### Calculation of density and volume per atom for crystals of four elements

Below, 10 crystals of four elements are listed together with their density and volume per atom, which were obtained from HSE06 calculations in the unnamed code.

\begin{tabular}{lrrr}
\hline
crystal & structure & density (g/cm³) & volume per atom (Å³) \\
\hline
MgCdPb2Sb4 & I-4 & 5.9 & 36.3 \\
Al4GeSb2Te & I-42m & 4.1 & 28.1 \\
AlGaIn2As4 & R3m & 5.1 & 25.6 \\
Al2CuAuS4 & I-4 & 4.7 & 19.8 \\
Hf3TaSiGe & Aem2 & 12.4 & 18.2 \\
Ti3Nb3SiGe2 & P-62m & 6.9 & 16.0 \\
Ti6TaCu4Mo & I4/mmm & 7.4 & 15.3 \\
Zr2Nb2CN3 & P4mm & 7.7 & 11.4 \\
Ta2CrRuN2 & P4mm & 13.2 & 11.3 \\
LaLu3Al4O12 & Im-3m & 8.0 & 10.0 \\
\hline
\end{tabular}

The volume per atom ranges from 10.0 Å³ for LaLu3Al4O12 to 36.3 Å³ for MgCdPb2Sb4. Where the density is higher, the volume per atom is mostly smaller. One exception is given by MgCdPb2Sb4, whose density (5.9 g/cm³) is higher than that of Al2CuAuS4 (4.7 g/cm³) while its volume per atom (36.3 Å³) is larger than that of Al2CuAuS4 (19.8 Å³). MgCdPb2Sb4 is the denser of the two, although its volume per atom is larger. This is explained by its heavier atoms: the mean atomic mass is 130 u for MgCdPb2Sb4, against 55 u for Al2CuAuS4. Since density is the mean atomic mass divided by the volume per atom, the higher mass outweighs the larger volume. A deviation of the same kind is observed for Hf3TaSiGe relative to Ti6TaCu4Mo. The density of Hf3TaSiGe is higher, at 12.4 g/cm³ against 7.4 g/cm³, but a larger volume per atom is obtained for it (18.2 Å³ against 15.3 Å³). The atoms of Hf3TaSiGe are heavier on average than those of Ti6TaCu4Mo, with a mean atomic mass of 136 u against 68 u. This is why Hf3TaSiGe is the denser of the two even though its volume per atom is larger, density being the mean atomic mass divided by the volume per atom.